VASP 6.6.1 was used with PBEsol to calculate the mean nearest-neighbour distance, density and formation energy of the 14 crystals of space group I4/mmm tabulated below. Please note that the mean atomic mass is fixed by the formula alone and is not one of the calculated quantities.

| crystal | mean nearest-neighbour distance (Å) | mean atomic mass (u) | density (g/cm³) | formation energy (eV/atom) |
|---|---|---|---|---|
| Cs2Pb2BrCl5 | 3.053 | 93.7 | 4.3 | -1.517 |
| Sr4MgTi3O10 | 2.099 | 37.7 | 4.9 | -2.868 |
| GeSn4S5 | 2.732 | 70.8 | 5.1 | -0.405 |
| P2SO2 | 2.146 | 25.2 | 3.7 | -0.413 |
| SrFe2Bi2 | 2.826 | 123.5 | 8.8 | 0.006 |
| Ag2Te | 2.853 | 114.4 | 8.0 | 0.034 |
| Ba2PbO4 | 2.275 | 78.0 | 7.3 | -2.070 |
| Sn3Te2S | 2.952 | 107.2 | 6.2 | -0.295 |
| Sr2HfSe4 | 2.689 | 95.7 | 5.6 | -1.613 |
| CdPb3Te4 | 3.112 | 155.6 | 8.1 | -0.325 |
| Cd2Hg4Sn2Te7S | 2.926 | 136.9 | 8.4 | -0.160 |
| Li2SiN2 | 1.785 | 14.0 | 1.7 | -0.417 |
| CsRbIBr | 3.693 | 106.3 | 4.4 | -1.749 |
| Pt3W | 2.740 | 192.3 | 21.3 | -0.274 |

As a rule, though not without exception, a higher mean atomic mass is accompanied by a larger mean nearest-neighbour distance in this set. The trend does not hold for Pt3W and CsRbIBr. Although Pt3W has the higher mean atomic mass of the two (192.3 u versus 106.3 u), its mean nearest-neighbour distance of 2.740 Å is smaller than that of CsRbIBr (3.693 Å). CsRbIBr has the largest mean nearest-neighbour distance of all entries, at 3.693 Å. At the other end is Li2SiN2, with 1.785 Å.